Bulk modulus, volume per atom and density across a set of crystals of space group C2/m

In SevenNet 0.13.0, with SevenNet-0, the bulk modulus, volume per atom and density were calculated for 16 crystals of space group C2/m, and the table reports the results.

| crystal | bulk modulus (GPa) | volume per atom (Å³) | density (g/cm³) |
|---|---|---|---|
| ReW7 | 308 | 16.1 | 19.021 |
| Zr3Ti2N5 | 285 | 11.3 | 6.437 |
| TiTaNbO6 | 198 | 11.8 | 6.526 |
| Ta8Nb2Ge5 | 180 | 18.0 | 12.271 |
| Co3Pd2 | 169 | 13.0 | 9.952 |
| Al5NiCu2Rh2 | 133 | 14.1 | 6.180 |
| Cd4SiSnO8 | 129 | 13.5 | 6.352 |
| Ta2NbAl9 | 128 | 16.0 | 6.027 |
| LuGaAg2O4 | 122 | 14.2 | 7.651 |
| Na3Ti2CoO6 | 100 | 10.8 | 4.085 |
| TiV2CrO8 | 81 | 12.4 | 3.665 |
| HfZn3Al2Ga | 78 | 18.3 | 6.445 |
| Mg4Te2SeS | 56 | 23.1 | 4.170 |
| Li2VNiS4 | 50 | 15.3 | 3.415 |
| Sr2SiN2Cl2 | 40 | 23.1 | 3.109 |
| CaYbMg4Bi4 | 28 | 30.8 | 6.177 |

Of all entries, ReW7 shows the highest bulk modulus and CaYbMg4Bi4 the lowest, with 308 GPa and 28 GPa respectively. Crystals with a higher bulk modulus mostly have a higher density as well. The tendency does not hold for Ta2NbAl9 and HfZn3Al2Ga. Of the two, Ta2NbAl9 has the higher bulk modulus (128 GPa against 78 GPa), while its density is lower: 6.027 g/cm³ against 6.445 g/cm³.